## Calculated basal-plane product of resistivity and mean free path, elastic constant C11, Poisson's ratio and shear modulus for crystals that contain ruthenium

The table holds the basal-plane product of resistivity and mean free path, elastic constant C11, Poisson's ratio and shear modulus of 9 crystals that contain ruthenium. All values are my own calculations with PBEsol, run in GPAW.

| crystal | structure | basal-plane product of resistivity and mean free path (×10⁻¹⁶ Ω m²) | C11 (GPa) | Poisson's ratio | shear modulus (GPa) |
|---|---|---|---|---|---|
| VRuGe | P-6m2 | 11.40 | 392.49 | 0.356 | 71 |
| Cu2RuMo | P4/mmm | 5.27 | 327.69 | 0.352 | 76 |
| Ti2CuRu | P4/mmm | 9.47 | 281.16 | 0.337 | 67 |
| Nb2RuMo | P4/mmm | 14.45 | 417.61 | 0.323 | 98 |
| AgRu3 | P4/mmm | 4.06 | 452.70 | 0.297 | 116 |
| AlGaRu2 | P4/mmm | 5.88 | 342.19 | 0.291 | 112 |
| PtRu2 | CdI2 type | 3.88 | 591.57 | 0.268 | 172 |
| Al2NiRu | P4/mmm | 10.45 | 299.65 | 0.265 | 107 |
| IrRu2 | CdI2 type | 3.74 | 714.64 | 0.227 | 239 |

In this set the basal-plane product of resistivity and mean free path is smallest for IrRu2 (3.74 ×10⁻¹⁶ Ω m²) and largest for Nb2RuMo (14.45 ×10⁻¹⁶ Ω m²). Crystals with a larger basal-plane product of resistivity and mean free path mostly have a lower shear modulus, though not without exceptions. An exception I find is Nb2RuMo, whose basal-plane product of resistivity and mean free path (14.45 ×10⁻¹⁶ Ω m²) is larger than that of Ti2CuRu (9.47 ×10⁻¹⁶ Ω m²) while its shear modulus (98 GPa) is higher than that of Ti2CuRu (67 GPa).